**Calculated Fermi velocity and density of states near the Fermi level of crystals with the fluorite structure**

For 6 crystals with the fluorite structure, the Fermi velocity and density of states near the Fermi level listed here were obtained from calculations with LDA, carried out in Elk. These calculations start from structures that had been relaxed with PBE. The values of mean atomic mass are taken from the formula of each crystal and were not calculated.

```
crystal  mean Fermi velocity (×10⁵ m/s)  mean atomic mass (u)  DOS within 0.2 eV of the Fermi level (states/eV per atom)
ZrH2                               2.55                  31.1                                                        0.5
TiH2                               1.90                  16.6                                                        0.6
NiSi2                              7.00                  38.3                                                        0.3
HfH2                               2.80                  60.2                                                        0.4
PtSn2                              9.00                 144.2                                                        0.4
SnH2                               9.88                  40.2                                                        0.2
```

- Of the crystals in the table, TiH2 has the highest density of states near the Fermi level, at 0.6 states/eV per atom, and SnH2 the lowest, at 0.2 states/eV per atom.
- In general, a higher density of states near the Fermi level is accompanied by a lower Fermi velocity, though the relation is not strict.
- Compare PtSn2 and NiSi2: the density of states near the Fermi level is higher for PtSn2 (0.4 states/eV per atom against 0.3 states/eV per atom), whereas the Fermi velocity of PtSn2 is higher (9.00 ×10⁵ m/s against 7.00 ×10⁵ m/s). This does not follow the tendency.
- The density of states near the Fermi level decreases at every step of the series TiH2 0.6 states/eV per atom, ZrH2 0.5 states/eV per atom, HfH2 0.4 states/eV per atom, in which a single element is replaced by the next one down its group.